This table holds 9 point defects in crystals that contain cobalt. The maximum atomic spin moment, density of states near the Fermi level and distance to the site's neighbours shown for each were calculated with PBEsol in Quantum ESPRESSO 7.5.

```
crystal    crystal structure                      defect  max. spin moment of an atom (μB)  DOS within 0.4 eV of the Fermi level (states/eV per atom)  mean distance to neighbours (Å)
CoNiSi          half-Heusler  Al-doped, cell of 24 atoms                             1.049                                                      1.147                            2.377
Co2Pd                   Immm                      25% Ni                             1.926                                                      1.014                            2.564
FeCo2Si              Heusler  Ge-doped, cell of 32 atoms                             2.737                                                      1.073                            2.438
Al2CoCu               P4/mmm                    12.5% Mn                             3.039                                                      0.453                            2.662
NbCo2Ni               P4/mmm                    12.5% Zr                             0.489                                                      0.753                            2.588
Fe3Co2Ni3              P-4m2                    16.7% Zn                             2.652                                                      0.861                            2.512
Co                       fcc                     3.7% Mn                             2.707                                                      1.114                            2.486
YCo5                  P6/mmm                      10% Zn                             1.549                                                      1.243                            2.429
NbAl2Co               P4/mmm                      25% Hf                             0.437                                                      0.760                            2.741
```

- Of all entries, NbAl2Co with 25% Hf has the largest distance to the site's neighbours, at 2.741 Å, and Al-doped CoNiSi the smallest, at 2.377 Å.
- Crystals with a larger distance to the site's neighbours mostly have a lower density of states near the Fermi level.
- Compare Co2Pd with 25% Ni with Fe3Co2Ni3 with 16.7% Zn: with distance to the site's neighbours values of 2.564 Å and 2.512 Å, the distance to the site's neighbours of Co2Pd with 25% Ni is larger. Its density of states near the Fermi level, however, is higher, at 1.014 states/eV per atom against 0.861 states/eV per atom.